Results: effective hole mass, effective electron mass and band gap of crystals that contain oxygen

For 14 crystals that contain oxygen, we calculated the effective hole mass, effective electron mass and band gap with PW91 in SIESTA 5.4.2, and the results are collected below. For the structures, we used geometries relaxed with PBEsol.

```json
[
  {"crystal": "Ca4P2O", "structure": "I4/mmm", "hole mass (mₑ)": 0.523, "electron mass (mₑ)": 0.273, "band gap (eV)": 1.2},
  {"crystal": "Ca4ZnO5", "structure": "R-3m", "hole mass (mₑ)": 0.959, "electron mass (mₑ)": 0.551, "band gap (eV)": 3.5},
  {"crystal": "Sr2TiSnO6", "structure": "P4/m", "hole mass (mₑ)": 1.112, "electron mass (mₑ)": 0.451, "band gap (eV)": 2.5},
  {"crystal": "LaAlO3", "structure": "P2_1/m", "hole mass (mₑ)": 1.278, "electron mass (mₑ)": 0.603, "band gap (eV)": 4.5},
  {"crystal": "BaSrZr2O6", "structure": "Amm2", "hole mass (mₑ)": 1.296, "electron mass (mₑ)": 0.577, "band gap (eV)": 3.2},
  {"crystal": "SnO2", "structure": "rutile", "hole mass (mₑ)": 1.432, "electron mass (mₑ)": 0.162, "band gap (eV)": 0.7},
  {"crystal": "Zr2HfSnO8", "structure": "I-4", "hole mass (mₑ)": 1.481, "electron mass (mₑ)": 0.972, "band gap (eV)": 3.8},
  {"crystal": "HfSnO4", "structure": "I4_1md", "hole mass (mₑ)": 1.766, "electron mass (mₑ)": 0.319, "band gap (eV)": 2.1},
  {"crystal": "TaNbAg2O6", "structure": "R3", "hole mass (mₑ)": 1.838, "electron mass (mₑ)": 0.595, "band gap (eV)": 1.6},
  {"crystal": "Ta2O5", "structure": "Pmm2", "hole mass (mₑ)": 1.871, "electron mass (mₑ)": 0.568, "band gap (eV)": 1.9},
  {"crystal": "HfO2", "structure": "rutile", "hole mass (mₑ)": 1.905, "electron mass (mₑ)": 0.723, "band gap (eV)": 3.9},
  {"crystal": "Ta2O5", "structure": "Pmmn", "hole mass (mₑ)": 2.113, "electron mass (mₑ)": 0.411, "band gap (eV)": 2.1},
  {"crystal": "HfSiSn2O8", "structure": "P3m1", "hole mass (mₑ)": 2.877, "electron mass (mₑ)": 0.710, "band gap (eV)": 2.7},
  {"crystal": "Zr3SnO8", "structure": "R-3", "hole mass (mₑ)": 3.453, "electron mass (mₑ)": 0.849, "band gap (eV)": 3.3}
]
```

The effective electron mass ranges from 0.162 mₑ for SnO2 up to 0.972 mₑ for Zr2HfSnO8. A larger effective electron mass tends to go with a larger band gap, although not in every case. Comparing TaNbAg2O6 and Sr2TiSnO6 shows an exception. The effective electron mass is larger for TaNbAg2O6 (0.595 mₑ) than for Sr2TiSnO6 (0.451 mₑ). The band gap, however, is smaller for TaNbAg2O6 (1.6 eV) than for Sr2TiSnO6 (2.5 eV). Taking only the 3 crystals that contain zirconium, the mean effective electron mass is 0.799 mₑ. For the others it is 0.488 mₑ.

The band gaps here come from PW91, which usually gives smaller values than experiment.